Table: mean nearest-neighbour distances of crystals that contain cadmium

This table covers 18 crystals that contain cadmium. It shows mean nearest-neighbour distances. These were computed with MACE-MPA-0, using MACE 0.3.16. The mean atomic mass does not depend on the method. It follows from the formula. A caveat: calculations of this kind cannot tell us if every crystal here can be made. Some are known only on paper.

```
crystal        structure  mean atomic mass (u)  mean nearest-neighbour distance (Å)
YCdAu2           Heusler                   149                                3.035
MgCd4Te5            Imm2                   111                                2.856
Cd2Pb4TeSe4S        Amm2                   127                                2.846
CdSnSb2              R3m                   119                                2.831
Mg2CdAsP           P-4m2                    53                                2.688
Cd3Se2S             Imm2                    88                                2.620
Mg2Zn2CdSe5          R3m                    69                                2.544
Zn3CdSe4           P-43m                    78                                2.524
Zn4CdSe5           I-4m2                    77                                2.513
BaCd3O4            Pm-3m                    67                                2.512
BeCd5Se3S3          P3m1                    75                                2.500
Cr2CdS4           spinel                    49                                2.440
CdSiAsP       I2_12_12_1                    62                                2.391
Mg2CdHg3O6            R3                    72                                2.098
MgCdSn2O6             R3                    47                                2.089
Sc2CdO4              R3m                    38                                2.084
GaInCdO4             R3m                    52                                2.069
Mn4CdO8             C2/m                    35                                2.003
```

There is a tendency here. A larger mean nearest-neighbour distance mostly means a higher mean atomic mass. Compare Mg2CdAsP with BeCd5Se3S3. Mg2CdAsP has the larger mean nearest-neighbour distance: 2.688 Å against 2.500 Å. Its mean atomic mass is lower, though: 53 u against 75 u. The largest mean nearest-neighbour distance in the table belongs to YCdAu2. The smallest belongs to Mn4CdO8.